Shown below are 8 crystals that contain lanthanum with their bulk modulus, Debye temperature and Young's modulus. All values were calculated with rev-vdW-DF2 using CP2K.

| crystal | structure | bulk modulus (GPa) | elastic Debye temperature (K) | Young's modulus (GPa) |
|---|---|---|---|---|
| LaPb3 | Cu3Au type | 46.5 | 143.04 | 48.8 |
| LaSnPb2 | P4/mmm | 48.4 | 156.45 | 51.9 |
| LaSn2Pb | P4/mmm | 50.3 | 173.84 | 55.9 |
| LaSn3 | Cu3Au type | 52.4 | 196.15 | 60.7 |
| LaIn3 | Cu3Au type | 52.3 | 217.08 | 72.6 |
| LaZn | CsCl type | 49.1 | 224.41 | 66.4 |
| LaPd3 | Cu3Au type | 116.4 | 275.31 | 128.4 |
| LaH2 | fluorite | 70.0 | 344.48 | 87.9 |

As a rule, the crystals with the higher Young's modulus are also those whose bulk modulus is higher. The trend does not hold everywhere. Compared with LaSn3, LaIn3 has a higher Young's modulus (72.6 GPa against 60.7 GPa), but its bulk modulus is lower (52.3 GPa against 52.4 GPa). The highest bulk modulus in the table belongs to LaPd3 (116.4 GPa), the lowest to LaPb3 (46.5 GPa).